For 7 point defects in crystals that contain fluorine, the table gives the maximum gap near the Fermi level and maximum atomic spin moment as obtained from LDA calculations carried out with SIESTA 5.4.2. The geometries entering these calculations come from an earlier relaxation with PBE.

| crystal | crystal structure | defect | max. gap near the Fermi level (eV) | max. spin moment of an atom (μB) |
|---|---|---|---|---|
| CaClF | P4/nmm | Ca vacancy, cell of 47 atoms | 5.88 | 0.21 |
| CaCuF4 | I4/mcm | Ca-on-Cu antisite, cell of 24 atoms | 3.33 | 0.65 |
| PbClF | P4/nmm | F vacancy, cell of 23 atoms | 2.38 | 0.24 |
| Cs2NaYF6 | Fm-3m | Cs vacancy, cell of 29 atoms | 6.66 | 0.09 |
| LiF | I4/mmm | Hg-doped, +0.5% biaxial strain in the (001) plane, cell of 32 atoms | 3.99 | 0.42 |
| LiBiF6 | R-3 | Li interstitial, cell of 33 atoms | 5.32 | 0.18 |
| Li2HfF6 | P-31m | Li vacancy, cell of 26 atoms | 7.33 | 0.09 |

Crystals with a larger maximum gap near the Fermi level tend to have a smaller maximum atomic spin moment, although the trend is not without exceptions. An exception is found in the Ca vacancy in CaClF and the Li interstitial in LiBiF6, where the crystal with the larger maximum gap near the Fermi level, the Ca vacancy in CaClF (5.88 eV against 5.32 eV), has the larger maximum atomic spin moment, 0.21 μB against 0.18 μB. The maximum gap near the Fermi level ranges from 2.38 eV for the F vacancy in PbClF to 7.33 eV for the Li vacancy in Li2HfF6.